The formation energy and volume per atom of 19 crystals of three elements are given below. These values come from calculations with PBE in VASP. One column is not a calculated result. The mean atomic mass follows from the formula of each crystal. PBE usually gives volumes slightly larger than measured. The densities are therefore slightly too low.

| crystal | formation energy (eV/atom) | volume per atom (Å³) | mean atomic mass (u) |
|---|---|---|---|
| Sr2IN (R-3m) | -1.144 | 27.53 | 79.04 |
| PtBiTe (P2_13) | -0.336 | 25.83 | 177.22 |
| Zn2TeS (P3m1) | -0.554 | 24.73 | 72.60 |
| LiHo12Mn6 (Im-3) | 0.117 | 24.01 | 121.88 |
| BaSrAl8 (C2/m) | -0.232 | 23.12 | 44.08 |
| In2Au3Sn (C2/m) | -0.091 | 23.00 | 156.54 |
| TbNiSn3 (Pm-3m) | -0.233 | 22.60 | 114.75 |
| Ta2GeSn (P3m1) | 0.619 | 22.05 | 138.31 |
| Ca2Li3Ni (P6_3/mmc) | 0.024 | 21.85 | 26.61 |
| Lu4Se3O3 (Cm) | -2.691 | 19.89 | 98.48 |
| Ge4SnC3 (P3m1) | 0.678 | 16.17 | 55.66 |
| HfMnAl (Amm2) | -0.353 | 15.94 | 86.80 |
| YPdC2 (Amm2) | -0.249 | 13.84 | 54.84 |
| Zr3C2N (Immm) | -1.253 | 12.77 | 51.95 |
| Si2PbC3 (Imm2) | 0.374 | 12.72 | 49.90 |
| TiNiCu2 (F-43m) | -0.155 | 12.72 | 58.41 |
| HfWC2 (Fd-3m) | -0.495 | 11.35 | 96.59 |
| PrNi12C6 (R-3m) | 0.125 | 9.95 | 48.28 |
| Mg5ZnO6 (Cmmm) | -2.494 | 9.69 | 23.57 |

Does the volume per atom follow the formation energy? For these crystals, no clear pattern emerges. Split the table into two groups. The 4 crystals that contain tin have a mean formation energy of 0.243 eV/atom. The others have a mean of -0.621 eV/atom. Look at the column for the formation energy. Its largest entry, 0.678 eV/atom, is that of Ge4SnC3. Its smallest entry, -2.691 eV/atom, is that of Lu4Se3O3.